Table of surface energy and work function for films that contain iridium

Here we look at 9 films that contain iridium. Their surface energy and work function were calculated in VASP with PBEsol, and the table below shows the results.

| crystal | crystal structure | film | surface energy (J/m²) | work function (eV) |
|---|---|---|---|---|
| Na4IrO4(001) | I4/m | 4.7 Å | 0.5 | 3.108 |
| LaIrSi3(100) | I4mm | 6.4 Å | 1.4 | 4.079 |
| Al3Ir(010) | C2/m | 8.7 Å | 1.7 | 4.404 |
| PtIrSi2(001) | P2_1/m | 6.0 Å | 2.1 | 4.547 |
| IrO2(001) | Pa-3 | 7.3 Å | 2.1 | 5.573 |
| Ti2AlCo2Ir(010) | Amm2 | 3.8 Å | 2.2 | 4.138 |
| ZnAlIr4B4(110) | C2/m | 11.3 Å | 2.7 | 4.950 |
| PdIr5(10-10) | P-3m1 | 9.4 Å | 3.0 | 5.346 |
| IrRu3(100) | Imm2 | 5.4 Å | 3.8 | 4.696 |

The work function is largest for IrO2(001), at 5.573 eV, and smallest for Na4IrO4(001), at 3.108 eV. On the whole, the surface energy rises along with the work function: where the work function is larger, the surface energy is usually higher too. You can see an exception in IrO2(001) and IrRu3(100): IrO2(001) has the larger work function of the two, 5.573 eV compared with 4.696 eV, and still its surface energy (2.1 J/m²) is lower than that of IrRu3(100) (3.8 J/m²).